# Crystals of three elements: computed Poisson's ratio and band gap

Here are 9 crystals of three elements. For each one we give the Poisson's ratio and band gap, calculated with PBEsol+D3(BJ)-ATM in the unnamed plane-wave code.

| crystal | Poisson's ratio | band gap (eV) |
|---|---|---|
| HgZnTe2 (P-4m2) | 0.34 | 0.2 |
| CaMg2Bi2 (P-3m1) | 0.24 | 0.6 |
| CaMg2Sb2 (P-3m1) | 0.24 | 0.6 |
| Zn3HgTe4 (P-43m) | 0.33 | 0.8 |
| NaMgAs (P4/nmm) | 0.25 | 1.2 |
| NaMgP (P4/nmm) | 0.25 | 1.8 |
| YAlO3 (cubic perovskite) | 0.22 | 2.8 |
| ZrGeO4 (I-4m2) | 0.37 | 3.2 |
| YAlO3 (Imma) | 0.28 | 4.4 |

Sort the crystals by the band gap, and the Poisson's ratio shows no clear pattern.